### A table of crystals of three elements with their extinction coefficient at 193 nm and refractive index at 193 nm

We calculated the extinction coefficient at 193 nm and refractive index at 193 nm of 9 crystals of three elements with r2SCAN (shifted to the HSE06 gap) in VASP, and the table collects the results.

\begin{tabular}{lrr}
\hline
crystal & extinction coefficient at 193 nm & refractive index at 193 nm \\
\hline
Ba3As2S8 (P-3m1) & 1.276 & 2.9 \\
Ta2PdO6 (P-42\_1m) & 1.415 & 2.7 \\
CsPbI3 (Cmcm) & 0.538 & 1.4 \\
TiSnCl6 (Fm-3m) & 0.935 & 1.8 \\
Mo3SiGe5 (C2) & 3.587 & 2.7 \\
ScAgO2 (R-3m) & 1.048 & 2.1 \\
TiSnF6 (Fm-3m) & 1.035 & 1.5 \\
Mo3Si4Ge2 (C2) & 3.626 & 2.9 \\
MoSiGe (P3\_212) & 3.607 & 2.9 \\
\hline
\end{tabular}

Crystals with a higher extinction coefficient at 193 nm mostly have a higher refractive index at 193 nm as well. For Mo3SiGe5 and Ba3As2S8, the extinction coefficient at 193 nm is 3.587 and 1.276, and the refractive index at 193 nm is 2.7 and 2.9. Here the crystal with the higher extinction coefficient at 193 nm has the lower refractive index at 193 nm, against the tendency.

The extinction coefficient at 193 nm ranges from 0.538 for CsPbI3 to 3.626 for Mo3Si4Ge2. Of the crystals listed, 3 contain molybdenum. Their mean extinction coefficient at 193 nm is 3.607, compared with 1.041 for the others.